Crystals that contain phosphorus: mean nearest-neighbour distance, effective electron mass and minimum optical phonon frequency

We report here the mean nearest-neighbour distance, effective electron mass and minimum optical phonon frequency of 8 crystals that contain phosphorus. Each value comes from a PBE+D3 calculation run in SIESTA.

| crystal | structure | mean nearest-neighbour distance (Å) | electron mass (mₑ) | min. optical phonon at Γ (cm⁻¹) |
|---|---|---|---|---|
| MgZnPF | P-6m2 | 2.2960 | 0.284 | 100 |
| In3BP4 | P-43m | 2.2559 | 0.271 | 69 |
| Mg2PI | R3m | 2.5642 | 0.188 | 52 |
| Al5As3P2 | R3m | 2.4174 | 0.324 | 55 |
| Li4PH | I4_1/a | 1.9319 | 0.331 | 97 |
| Mg3AsP | Pmm2 | 2.6185 | 0.156 | 107 |
| Al2BAsP2 | I-4m2 | 2.2452 | 0.335 | 98 |
| In5AsP4 | I-4 | 2.5830 | 0.034 | 66 |

The mean nearest-neighbour distance ranges from 1.9319 Å for Li4PH to 2.6185 Å for Mg3AsP. The effective electron mass and the mean nearest-neighbour distance tend to move in opposite directions: a larger effective electron mass usually comes with a smaller mean nearest-neighbour distance. Against this trend, Al5As3P2 has a larger effective electron mass than In3BP4 (0.324 mₑ versus 0.271 mₑ), and still the mean nearest-neighbour distance of Al5As3P2 is larger: 2.4174 Å against 2.2559 Å.